Crystals of space group R-3m that contain arsenic: computed density of states near the Fermi level, volume per atom and formation energy

Using VASP with PBEsol, the density of states near the Fermi level, volume per atom and formation energy were calculated for 8 crystals of space group R-3m that contain arsenic, and the table below gives the values. The mean atomic mass follows from the chemical formula alone and is not a result of the calculations.

| crystal | DOS within 0.2 eV of the Fermi level (states/eV per atom) | mean atomic mass (u) | volume per atom (Å³) | formation energy (eV/atom) |
|---|---|---|---|---|
| Os6GeAs | 0.881 | 161 | 14.479 | 0.61 |
| Cu6AsP3 | 0.600 | 55 | 15.404 | 0.11 |
| Ga4As3 | 0.415 | 72 | 18.879 | −0.06 |
| Al4As3 | 0.293 | 48 | 18.617 | −0.17 |
| NaCd4As3 | 0.043 | 87 | 23.867 | −0.17 |
| Mo2As2O | 0.696 | 72 | 19.552 | −0.18 |
| Cd2AsI | 0.234 | 107 | 26.003 | −0.24 |
| SrCd2As2 | 0.062 | 92 | 25.732 | −0.43 |

Os6GeAs has the highest density of states near the Fermi level in the table, 0.881 states/eV per atom, and NaCd4As3 the lowest density of states near the Fermi level, 0.043 states/eV per atom. A tendency can be seen for the volume per atom to be smaller in crystals whose density of states near the Fermi level is higher. Mo2As2O and Al4As3 run against this tendency: the density of states near the Fermi level of Mo2As2O is higher (0.696 states/eV per atom against 0.293 states/eV per atom), yet its volume per atom is larger (19.552 Å³ against 18.617 Å³). In the comparison of Cd2AsI with NaCd4As3, the tendency is broken once more. Here Cd2AsI has the higher density of states near the Fermi level of the two, at 0.234 states/eV per atom against 0.043 states/eV per atom, whereas its volume per atom of 26.003 Å³ is larger than the 23.867 Å³ of NaCd4As3. The 3 crystals that contain cadmium have a mean density of states near the Fermi level of 0.113 states/eV per atom, the others one of 0.577 states/eV per atom.